**Elastic constant C11, bulk modulus, Poisson's ratio and Young's modulus calculated for crystals of space group R3m**

Using SevenNet 0.13.0 with SevenNet-l3i5, we calculated the elastic constant C11, bulk modulus, Poisson's ratio and Young's modulus of 12 crystals of space group R3m. The table summarizes the values.

```
crystal,C11 (GPa),bulk modulus (GPa),Poisson's ratio,Young's modulus (GPa)
Hf2TiNb2C5,476.0,259.5,0.233,415.59
Fe2Co2Ni,345.4,153.3,0.271,210.51
ZrTaSiC,273.8,173.3,0.299,209.39
TiVSiC,266.6,195.9,0.345,181.58
B5SbAs4,203.7,114.7,0.276,154.23
MgSc2O4,242.1,142.4,0.322,151.92
Al2GaIn2P5,114.3,63.5,0.261,91.06
In7As3P4,91.9,53.1,0.279,70.36
AlGa2In2As5,93.4,55.0,0.290,69.25
MgCd3Se2S2,73.5,47.9,0.350,43.11
MgHgS2,74.1,47.5,0.355,41.35
Hg5Te4S,54.8,34.6,0.347,31.66
```

- The Young's modulus ranges from 31.66 GPa for Hg5Te4S to 415.59 GPa for Hf2TiNb2C5.
- The elastic constant C11 and the Young's modulus mostly move in the same direction. A crystal with a higher elastic constant C11 usually also has a higher Young's modulus.
- Compare MgSc2O4 and B5SbAs4: the elastic constant C11 is higher for MgSc2O4 (242.1 GPa as opposed to 203.7 GPa), yet the Young's modulus of MgSc2O4 is lower, at 151.92 GPa against 154.23 GPa.
- The 3 crystals that contain carbon have a mean Young's modulus of 268.85 GPa. For the others, the mean is 95.94 GPa.